I've put the formation energies of 10 crystals that contain copper into the table below. The figures come from optB88-vdW calculations run in SIESTA. The mean atomic mass isn't a calculated result, of course: it follows directly from the formula.

```
crystal              formation energy (eV/atom)  mean atomic mass (u)
Co2NiCu (P4/mmm)                         0.1205                 60.03
AlCuAg (P3m1)                           -0.0103                 66.13
TiCu2Mo (P4mm)                           0.0895                 67.73
TaGaNi3Cu3 (Pmmm)                       -0.0341                 77.17
AlNiCuIr (R3m)                          -0.2266                 85.36
Cs2InCuBr6 (P4/mmm)                     -1.6204                 92.36
In2Cu3Ag3 (Pmm2)                         0.2146                 92.99
CuAg3 (P6_3/mmc)                         0.0813                 96.79
CoCuPt (P3m1)                            0.0452                105.85
Zr3Cu3AuPb2 (P-62m)                     -0.1176                119.52
```

The formation energy ranges from -1.6204 eV/atom for Cs2InCuBr6 up to 0.2146 eV/atom for In2Cu3Ag3. The formation energy and the mean atomic mass seem to vary quite independently of each other in these crystals.